Change in volume per atom and distance to the site's neighbours of point defects in crystals that contain sulfur

For 10 point defects in crystals that contain sulfur we now have change in volume per atom and distance to the site's neighbours, calculated at the PBEsol level in VASP. They are all in the table.

```
crystal     crystal structure                                           defect  change in volume (%)  mean distance to neighbours (Å)
PtS                  P4_2/mmc                                          6.25% P                 0.055                            2.291
MgZn3SeS3                 R3m                       Cu-doped, cell of 32 atoms                -0.787                            2.305
Ti2GaTlS6                Pmm2                                         8.33% As               -11.122                            2.433
Mg6TeSe3S2               P3m1                        P-doped, cell of 36 atoms                 0.164                            2.509
CdHgTeS                  P3m1  25% V, +0.8% biaxial strain in the (0001) plane                -1.220                            2.545
CdHg4S5                  Imm2                                           10% As                 0.776                            2.556
GaCo3SnS2                R-3m                       Al-doped, cell of 28 atoms                -0.146                            2.608
IrS2                     Pa-3                                           25% Sb                11.396                            2.690
Cd3SeS2                  P3m1                                         16.7% Cl                 0.958                            2.749
CaS                 rock salt                                          12.5% P                 1.072                            2.853
```

The distance to the site's neighbours of CaS with 12.5% P is largest in the table at 2.853 Å, while that of PtS with 6.25% P is smallest at 2.291 Å. In most cases the crystal with the larger change in volume per atom also has the larger distance to the site's neighbours.

PtS with 6.25% P and CdHgTeS with 25% V don't fit this. The change in volume per atom of PtS with 6.25% P is larger (0.055 % vs. -1.220 %), but its distance to the site's neighbours of 2.291 Å is smaller than the 2.545 Å of CdHgTeS with 25% V. Likewise for P-doped Mg6TeSe3S2 and Al-doped GaCo3SnS2: with 0.164 % against -0.146 %, P-doped Mg6TeSe3S2 has the larger change in volume per atom, yet P-doped Mg6TeSe3S2 is the one whose distance to the site's neighbours is smaller (2.509 Å vs. 2.608 Å).